# Density of states near the Fermi level, maximum shift of a host atom and outward shift of the neighbours for a set of point defects in crystals that contain platinum

The following table gives density of states near the Fermi level, maximum shift of a host atom and outward shift of the neighbours for each of 15 point defects in crystals that contain platinum, as calculated at the rev-vdW-DF2 level in VASP.

\begin{tabular}{lrrrrr}
\hline
crystal & crystal structure & defect & DOS within 0.4 eV of the Fermi level (states/eV per atom) & max. shift of a host atom (Å) & mean outward shift of neighbours (Å) \\
\hline
HfPtSe4 & P-3m1 & Pt-on-Se antisite (next to 3 Hf), cell of 24 atoms & 0.07 & 0.138 & -0.10 \\
PtSnSe4 & P-3m1 & Se-on-Sn antisite, cell of 24 atoms & 0.20 & 0.027 & -0.02 \\
Pt4TeSe3S4 & Cm & S-on-Se antisite (site 3 of 3), cell of 24 atoms & 0.21 & 0.093 & -0.04 \\
Pt2Te2SeS & Pm & Pt-on-Te antisite (site 1 of 2), cell of 24 atoms & 0.31 & 0.551 & -0.09 \\
Pt3Se4S2 & P3m1 & Pt vacancy (site 3 of 3), cell of 35 atoms & 0.36 & 0.200 & 0.09 \\
TiPtSe2S2 & P-3m1 & Pt-on-Ti antisite, cell of 24 atoms & 0.36 & 0.194 & -0.02 \\
PtTeSe & P-3m1 & Te-on-Se antisite, cell of 24 atoms & 0.37 & 0.116 & 0.04 \\
Pt2SnSe6 & P-3m1 & Sn vacancy, cell of 35 atoms & 0.40 & 0.285 & -0.09 \\
TiPtS4 & P-3m1 & Pt vacancy, cell of 23 atoms & 0.41 & 0.632 & -0.12 \\
PtMoTeSe3 & P3m1 & Te-on-Pt antisite, cell of 24 atoms & 0.44 & 0.205 & 0.20 \\
PtSnTe4 & P2/m & Te-on-Pt antisite, cell of 24 atoms & 0.46 & 0.377 & 0.31 \\
PtTe & R-3m & Pt vacancy, cell of 27 atoms & 0.49 & 0.376 & -0.27 \\
PtGeSb2Te5 & P3m1 & Ge vacancy, cell of 35 atoms & 0.50 & 0.396 & -0.04 \\
PdPtTe2 & R3m & Pt-on-Te antisite (next to 3 Pd), cell of 28 atoms & 0.51 & 0.322 & -0.31 \\
NiPtTe2 & R3m & Te vacancy (next to 3 Ni), +1.5\% biaxial strain in the (0001) plane, cell of 27 atoms & 0.54 & 0.583 & -0.02 \\
\hline
\end{tabular}

There is a general tendency for the density of states near the Fermi level to be higher in crystals whose maximum shift of a host atom is larger. An exception is found in the Pt-on-Te antisite in Pt2Te2SeS and the Te-on-Pt antisite in PtMoTeSe3. The maximum shift of a host atom is 0.551 Å for the Pt-on-Te antisite in Pt2Te2SeS and 0.205 Å for the Te-on-Pt antisite in PtMoTeSe3, so the Pt-on-Te antisite in Pt2Te2SeS has the larger maximum shift of a host atom, while its density of states near the Fermi level, 0.31 states/eV per atom, is lower than that of the Te-on-Pt antisite in PtMoTeSe3, 0.44 states/eV per atom. If the table is split into the 9 crystals that contain selenium and the remainder, the mean maximum shift of a host atom is 0.201 Å in the first group and 0.448 Å in the second.